This table covers 9 point defects in crystals that contain oxygen. It shows maximum gap near the Fermi level, maximum shift of a host atom and outward shift of the neighbours. Each value is a WC result from SIESTA.

```
crystal    crystal structure                                                                         defect  max. gap near the Fermi level (eV)  max. shift of a host atom (Å)  mean outward shift of neighbours (Å)
AlHO2                      –                               O vacancy (3-fold site), sheet, cell of 31 atoms                               5.167                           1.05                                  -1.0
SrCaC2O6              Pmc2_1                                                   Ca vacancy, cell of 39 atoms                               5.005                           0.40                                   0.2
Hf3GeO8                P-43m                                      O vacancy (4-fold site), cell of 23 atoms                               3.162                           0.35                                  -0.3
AlGa2InO6                 Cm                            O vacancy (next to 1 Ga and 2 In), cell of 29 atoms                               2.386                           0.31                                  -0.2
GaCuO2              P6_3/mmc           Ga vacancy, −1% biaxial strain in the (0001) plane, cell of 31 atoms                               1.004                           0.17                                   0.1
LiO                    P-62m                                     Li vacancy (site 2 of 2), cell of 35 atoms                               2.003                           0.16                                   0.1
TiSiO4                 F-43m                                            Si-on-Ti antisite, cell of 24 atoms                               3.706                           0.14                                  -0.1
Li2O            antifluorite                                                    O vacancy, cell of 23 atoms                               2.205                           0.06                                   0.1
MgZnO2                P4/mmm  Mg-on-Zn antisite, −0.75% biaxial strain in the (001) plane, cell of 32 atoms                               1.978                           0.03                                   0.0
```

Look at maximum gap near the Fermi level and maximum shift of a host atom side by side. A larger maximum gap near the Fermi level usually comes with a larger maximum shift of a host atom. Take the O vacancy in Li2O and the Ga vacancy in GaCuO2. The O vacancy in Li2O has the larger maximum gap near the Fermi level, 2.205 eV against 1.004 eV. But its maximum shift of a host atom is smaller, 0.06 Å against 0.17 Å. Maximum gap near the Fermi level spans from 1.004 eV for the Ga vacancy in GaCuO2 to 5.167 eV for the O vacancy in AlHO2. So the O vacancy in AlHO2 has the largest maximum gap near the Fermi level and the Ga vacancy in GaCuO2 the smallest maximum gap near the Fermi level.